This table contains 11 crystals that contain copper. Their Fermi velocities were computed with PBE in VASP. Relaxation of the crystal structures had been carried out with PBEsol before these calculations. Unlike the other columns, the mean atomic mass is derived directly from the formula rather than calculated.

| crystal | mean atomic mass (u) | mean Fermi velocity (×10⁵ m/s) |
|---|---|---|
| In2CuSn (C2/m) | 102.97 | 11.16 |
| CuW (R-3m) | 123.69 | 5.74 |
| NiCu2Ag (Cm) | 73.41 | 5.13 |
| NiCu2 (I4/mmm) | 61.93 | 4.72 |
| CuPt (Amm2) | 129.31 | 4.59 |
| AlNi2Cu (Pmm2) | 51.98 | 3.99 |
| CoCu3 (Cmmm) | 62.39 | 3.45 |
| MgFeCuMo (P4mm) | 59.91 | 3.22 |
| Co2NiCu (I4/mmm) | 60.03 | 2.67 |
| CoNiCu2 (Cm) | 61.18 | 2.64 |
| ScCu (Cmcm) | 54.25 | 2.58 |

In most cases, the mean atomic mass is higher where the Fermi velocity is higher. The tendency is not followed by AlNi2Cu and CoNiCu2. Although the Fermi velocity of AlNi2Cu is higher (3.99 ×10⁵ m/s against 2.64 ×10⁵ m/s), its mean atomic mass is lower than that of CoNiCu2 (51.98 u against 61.18 u). The highest Fermi velocity in the table is found for In2CuSn (11.16 ×10⁵ m/s), the lowest for ScCu (2.58 ×10⁵ m/s). A mean Fermi velocity of 2.92 ×10⁵ m/s is found for the 3 crystals that contain cobalt. The others average 5.14 ×10⁵ m/s.